The following table holds band gaps of 7 crystals of three elements, as computed with LDA in Quantum ESPRESSO. We take structures that were relaxed beforehand with PBE, not with the method of these calculations. The column of mean atomic mass comes from the chemical formula alone.

| crystal | mean atomic mass (u) | band gap (eV) |
|---|---|---|
| HfSiO4 (I4_1/a) | 45.10 | 4.74 |
| Hf3TiO8 (C222) | 59.28 | 2.95 |
| ScGa3O6 (P-3m1) | 35.01 | 2.09 |
| BaNa2Si4 (Ima2) | 42.24 | 0.97 |
| AlGa2Sb3 (Imm2) | 88.62 | 0.00 |
| Hg2TeSe (P3m1) | 151.94 | 0.00 |
| Ba2CuSe3 (P-6) | 95.85 | 0.00 |

Averaged over the 3 crystals that contain oxygen, the band gap is 3.26 eV, against 0.24 eV for the rest. The mean atomic mass and the band gap tend to move in opposite directions: a higher mean atomic mass usually comes with a smaller band gap. Compare HfSiO4 with ScGa3O6: the mean atomic mass of HfSiO4 is higher (45.10 u against 35.01 u), and still its band gap is larger, at 4.74 eV against 2.09 eV.